## Crystals of space group P4/mmm: elastic constant C11, transverse speed of sound and formation energy

The table lists the elastic constant C11, transverse speed of sound and formation energy of 10 crystals of space group P4/mmm, calculated with PET-OMat-S in UPET 0.3.1.

\begin{tabular}{lrrr}
\hline
crystal & C11 (GPa) & transverse speed of sound (km/s) & formation energy (eV/atom) \\
\hline
CaPbBi2 & 45.4 & 1.04 & -0.3647 \\
Sc3AlCu2 & 114.7 & 3.00 & -0.3363 \\
MnAlInNi & 179.6 & 2.80 & -0.1885 \\
FePd6Sb & 199.2 & 2.15 & -0.2417 \\
Al6Cu3PtRu2 & 210.4 & 3.00 & -0.5392 \\
Cu2PtW & 269.5 & 1.57 & 0.3205 \\
TiMo3 & 272.8 & 2.36 & -0.0986 \\
Ti2PN & 302.2 & 4.49 & -1.0272 \\
FeSi2 & 318.4 & 4.76 & -0.3858 \\
TiNbRu2 & 342.2 & 2.95 & -0.4633 \\
\hline
\end{tabular}

Cu2PtW had the highest formation energy in the table (0.3205 eV/atom), and Ti2PN had the lowest formation energy (−1.0272 eV/atom). As a tendency, the formation energy was lower for crystals with a higher transverse speed of sound. MnAlInNi was an exception when compared with CaPbBi2. Its transverse speed of sound was higher, 2.80 km/s against 1.04 km/s, and yet its formation energy was higher, −0.1885 eV/atom against −0.3647 eV/atom. The comparison of FeSi2 with Al6Cu3PtRu2 gave another exception. FeSi2 had the higher transverse speed of sound, at 4.76 km/s against 3.00 km/s, and yet its formation energy was higher, at −0.3858 eV/atom against −0.5392 eV/atom.